## Crystals of the CsCl type compared by lattice parameter a and Young's modulus

We calculated the lattice parameter a and Young's modulus of 11 crystals of the CsCl type. The method was EAM, and the runs were done in LAMMPS.

```
crystal	a (Å)	Young's modulus (GPa)
TiAu	3.306	55
TiPt	3.218	79
TiPd	3.225	84
AuPt	3.244	93
ZrCu	3.190	108
TiNi	3.047	116
FePd	2.974	118
TiMo	3.199	221
AlCo	2.797	261
FeW	3.001	293
WMo	3.168	357
```

WMo has the highest Young's modulus here, 357 GPa. TiAu has the lowest, 55 GPa. Put the lattice parameter a next to the Young's modulus. Where the lattice parameter a is larger, the Young's modulus is mostly lower.

WMo and FePd break the pattern. The lattice parameter a of WMo is larger: 3.168 Å against 2.974 Å. But its Young's modulus is higher: 357 GPa against 118 GPa. AuPt and TiPt are another case. Compare the lattice parameter a first: 3.244 Å for AuPt and 3.218 Å for TiPt. So AuPt has the larger lattice parameter a. Now the Young's modulus: 93 GPa for AuPt and 79 GPa for TiPt. So the Young's modulus of AuPt is higher, which goes against the tendency. In the series TiNi 116 GPa, TiPd 84 GPa, TiPt 79 GPa, one element is swapped for the next one down its group. Each swap lowers the Young's modulus.